Calculated Fermi velocity, mean nearest-neighbour distance and density of states near the Fermi level of crystals that contain zinc

Listed below are 13 crystals that contain zinc together with their Fermi velocity, mean nearest-neighbour distance and density of states near the Fermi level, as calculated in VASP 6.6.1 at the PBEsol level.

<table>
<tr><th>crystal</th><th>mean Fermi velocity (×10⁵ m/s)</th><th>mean nearest-neighbour distance (Å)</th><th>DOS within 0.2 eV of the Fermi level (states/eV per atom)</th></tr>
<tr><td>Zn2TeSe (R-3m)</td><td>6.29</td><td>2.6978</td><td>0.315</td></tr>
<tr><td>HfZn2Ge (P4/mmm)</td><td>7.24</td><td>2.7627</td><td>0.365</td></tr>
<tr><td>ZnIn (CsCl type)</td><td>15.48</td><td>2.9751</td><td>0.403</td></tr>
<tr><td>ZnCdTe2 (R-3m)</td><td>5.82</td><td>2.8829</td><td>0.463</td></tr>
<tr><td>MgZnAgSn (F-43m)</td><td>10.43</td><td>2.9255</td><td>0.464</td></tr>
<tr><td>MnZnTe2 (R-3m)</td><td>4.88</td><td>2.7823</td><td>0.512</td></tr>
<tr><td>ZnN2 (I4/mmm)</td><td>5.50</td><td>1.3808</td><td>0.560</td></tr>
<tr><td>BaHfZn2 (P4/mmm)</td><td>4.08</td><td>2.9620</td><td>0.635</td></tr>
<tr><td>LaZn2 (P6/mmm)</td><td>4.08</td><td>2.8351</td><td>0.818</td></tr>
<tr><td>ZnRe (CsCl type)</td><td>5.78</td><td>2.6049</td><td>0.821</td></tr>
<tr><td>VZn2Ge (P4/mmm)</td><td>2.91</td><td>2.6318</td><td>0.841</td></tr>
<tr><td>ScZn (CsCl type)</td><td>3.35</td><td>2.8599</td><td>0.960</td></tr>
<tr><td>Zr2Zn (I4/mmm)</td><td>3.33</td><td>2.8864</td><td>1.084</td></tr>
</table>

The density of states near the Fermi level ranges from 0.315 states/eV per atom for Zn2TeSe up to 1.084 states/eV per atom for Zr2Zn. As a general trend, a crystal with a higher Fermi velocity tends to have a lower density of states near the Fermi level. One case running against this is ZnIn, whose Fermi velocity (15.48 ×10⁵ m/s) exceeds that of Zn2TeSe (6.29 ×10⁵ m/s) while its density of states near the Fermi level (0.403 states/eV per atom) is higher than that of Zn2TeSe (0.315 states/eV per atom). Compare ZnCdTe2 and ZnRe: their Fermi velocities are almost equal, at 5.82 ×10⁵ m/s and 5.78 ×10⁵ m/s, whereas their densities of states near the Fermi level differ markedly, at 0.463 states/eV per atom and 0.821 states/eV per atom. The 3 crystals that contain tellurium have a mean density of states near the Fermi level of 0.430 states/eV per atom, the others a mean of 0.695 states/eV per atom.